### Volume per atom and density of crystals that contain gold

The workflow computed volume per atom and density for 6 crystals that contain gold. It used LAK as the method and VASP 6.6.1 as the program. The results are collected in the following table.

```
crystal,structure,volume per atom (Å³),density (g/cm³)
LiCuAu,Imma,17.02,8.70
Li2AuSb,F-43m,18.35,7.52
MgAu2,I4/mmm,18.63,12.42
Ga2Au,antifluorite,20.03,9.30
InAu6Sn,P4/mmm,20.55,14.30
CuAuSn2,P3m1,22.19,9.31
```

Sorting by density gives a rough picture of the volume per atom. Crystals with a higher density mostly also have a larger volume per atom. Compare LiCuAu with Li2AuSb. The density is 8.70 g/cm³ for LiCuAu and 7.52 g/cm³ for Li2AuSb, so it is higher for LiCuAu. The volume per atom is 17.02 Å³ for LiCuAu and 18.35 Å³ for Li2AuSb, which is smaller for LiCuAu. Density equals mean atomic mass over volume per atom. The factor 1.6605 converts u per Å³ into g/cm³.